**Table of minimum direct gap and ionisation energy for films that contain iodine**

6 films that contain iodine listed. Their minimum direct gap and ionisation energy were calculated with SCAN, run in VASP 6.6.1. Structures were relaxed beforehand with a different method, PBEsol.

```
crystal        crystal structure    film  minimum direct gap (eV)  ionisation energy (eV)
Cd2P3I(001)                 C2/c   7.4 Å                     0.44                   4.899
Mg2AsI(11-20)               P3m1   8.2 Å                     1.78                   5.072
CsI(110)               rock salt  10.8 Å                     4.19                   5.407
Cs2ZrI6(111)               Fm-3m  13.3 Å                     2.21                   5.842
KI(001)                rock salt  10.5 Å                     4.71                   5.946
LiIO3(10-10)                P6_3  18.7 Å                     3.89                   6.757
```

- Largest value of ionisation energy is for LiIO3(10-10) (6.757 eV). Smallest is for Cd2P3I(001) (4.899 eV).
- Sorting by ionisation energy roughly sorts by minimum direct gap too. A higher ionisation energy mostly goes with a larger minimum direct gap.
- Cs2ZrI6(111) and CsI(110) go against this. Ionisation energy: 5.842 eV for Cs2ZrI6(111), 5.407 eV for CsI(110). Minimum direct gap: 2.21 eV for Cs2ZrI6(111), 4.19 eV for CsI(110). So Cs2ZrI6(111) has the higher ionisation energy but the smaller minimum direct gap.